Here are 8 crystals that contain tin together with their densities of states near the Fermi level. These values are calculated, not measured: the method is LDA, and the program is GPAW. All crystal structures were first relaxed with rev-vdW-DF2, and the calculations were then done on those structures. Note the difference in kind here: the mean atomic mass comes from the formula alone, not from the calculations.

```
crystal            DOS within 0.2 eV of the Fermi level (states/eV per atom)  mean atomic mass (u)
CuSnS2 (P4mm)                                                            0.4                 61.59
HfWSnSe6 (P3m1)                                                          0.2                106.10
CdSnSe2 (P4mm)                                                           0.2                 97.27
MoSnTe4 (P3m1)                                                           0.6                120.84
Cd2SnTe2Se (P3m1)                                                        0.1                112.95
TaSnTe2S2 (P-6m2)                                                        0.6                103.16
CuSn3O4 (P4mm)                                                           0.2                 60.46
NbSi3SnC3 (P3m1)                                                         0.5                 41.49
```

If we sort the crystals by density of states near the Fermi level, the mean atomic mass values come out in no recognisable order.

Some of the crystals in this list exist only on paper. Calculations of this kind do not settle whether all of them can be made.